## How crystals of space group Pm-3m compare: mean nearest-neighbour distance and density

We calculated the mean nearest-neighbour distance and density of 10 crystals of space group Pm-3m. The method was PET-OMat-S, and the program was UPET 0.3.1. The results fill the table below. The mean atomic mass is not a calculated result. It follows directly from each formula.

| crystal | mean nearest-neighbour distance (Å) | mean atomic mass (u) | density (g/cm³) |
|---|---|---|---|
| GaCo3N | 2.03 | 52 | 8.21 |
| NbC | 2.19 | 52 | 6.26 |
| Pd4N | 2.23 | 88 | 10.44 |
| Ta4SiC3 | 2.33 | 98 | 12.91 |
| YPd3B | 2.34 | 84 | 8.64 |
| NbSe | 2.53 | 86 | 6.58 |
| Y3InC | 2.66 | 79 | 5.49 |
| Sc3AlSi | 2.69 | 38 | 2.56 |
| Mg4TeSe3 | 2.82 | 58 | 4.27 |
| GeSn3Te4 | 3.16 | 117 | 6.18 |

There is a clear trend. A larger mean nearest-neighbour distance tends to come with a lower density. A few crystals may break it. Ta4SiC3 and GaCo3N go against the trend. The mean nearest-neighbour distance is 2.33 Å for Ta4SiC3 and 2.03 Å for GaCo3N. But the density is 12.91 g/cm³ for Ta4SiC3 and 8.21 g/cm³ for GaCo3N, so it is higher for Ta4SiC3. YPd3B breaks the pattern too when set beside NbC. It has the larger mean nearest-neighbour distance of the two, 2.34 Å against 2.19 Å. Its density of 8.64 g/cm³ is still higher than the 6.26 g/cm³ found for NbC. At the top for density stands Ta4SiC3, with 12.91 g/cm³. At the bottom stands Sc3AlSi, with 2.56 g/cm³.